### Volume per atom and minimum direct gap of crystals with the rock-salt structure

The table below lists the volume per atom and minimum direct gap of 7 crystals with the rock-salt structure, as calculated with vdW-DF-cx in SIESTA 5.4.2. No calculation is needed for the mean atomic mass, since it follows from the formula alone.

<table>
<tr><th>crystal</th><th>volume per atom (Å³)</th><th>mean atomic mass (u)</th><th>minimum direct gap (eV)</th></tr>
<tr><td>BN</td><td>5.4</td><td>12.4</td><td>5.822</td></tr>
<tr><td>MgO</td><td>9.7</td><td>20.2</td><td>4.445</td></tr>
<tr><td>MgS</td><td>18.0</td><td>28.2</td><td>3.758</td></tr>
<tr><td>NaCl</td><td>22.9</td><td>29.2</td><td>5.213</td></tr>
<tr><td>ZnO</td><td>9.8</td><td>40.7</td><td>2.304</td></tr>
<tr><td>MgSe</td><td>21.0</td><td>51.6</td><td>2.618</td></tr>
<tr><td>SrS</td><td>27.2</td><td>59.8</td><td>2.934</td></tr>
</table>

The two properties tend to move together: where the volume per atom is larger, the mean atomic mass is usually higher too. One exception is MgS compared with ZnO. Although the volume per atom of MgS is larger, at 18.0 Å³ against 9.8 Å³, its mean atomic mass of 28.2 u is lower than the 40.7 u of ZnO. The volume per atom grows steadily through the series MgO 9.7 Å³, MgS 18.0 Å³, MgSe 21.0 Å³, where one element is replaced by the next one down its group.